**Elastic constant C44, transverse speed of sound, longitudinal speed of sound and maximum atomic spin moment across a set of crystals of the Cu3Au type**

Using r2SCAN calculations run in VASP, the elastic constant C44, transverse speed of sound, longitudinal speed of sound and maximum atomic spin moment were determined for 10 crystals of the Cu3Au type. The results are shown below.

```
crystal  C44 (GPa)  transverse speed of sound (km/s)  longitudinal speed of sound (km/s)  max. spin moment of an atom (μB)
FePt3       116.66                               2.2                                4.50                             3.525
Mn3Si       132.28                               3.9                                5.47                             2.942
MnNi3       143.10                               3.4                                6.09                             3.622
FeNi3       142.34                               3.4                                6.28                             3.167
Mn3Sn        58.48                               2.4                                4.07                             3.744
FeCo3       134.40                               2.8                                5.78                             2.870
FePd3       100.48                               2.6                                5.17                             3.512
Fe3As        92.08                               2.9                                5.61                             2.874
MnCu3        79.73                               2.4                                4.85                             4.006
MnAg3        54.91                               1.9                                3.96                             4.347
```

Sorting the crystals by maximum atomic spin moment reveals a general tendency for the longitudinal speed of sound to be lower where the maximum atomic spin moment is larger. Comparing MnNi3 with Mn3Si shows a departure from the tendency: MnNi3 has the larger maximum atomic spin moment (3.622 μB versus 2.942 μB) but the higher longitudinal speed of sound (6.09 km/s versus 5.47 km/s). Among all entries, the largest maximum atomic spin moment is found for MnAg3 and the smallest maximum atomic spin moment for FeCo3, with values of 4.347 μB and 2.870 μB respectively. A steady rise of the maximum atomic spin moment is seen in FeNi3 3.167 μB, FePd3 3.512 μB, FePt3 3.525 μB, a series whose members differ only in one element taken from successive rows of the same group. Separating the table into the 5 crystals that contain iron and the rest gives mean values of the maximum atomic spin moment of 3.190 μB and 3.732 μB respectively.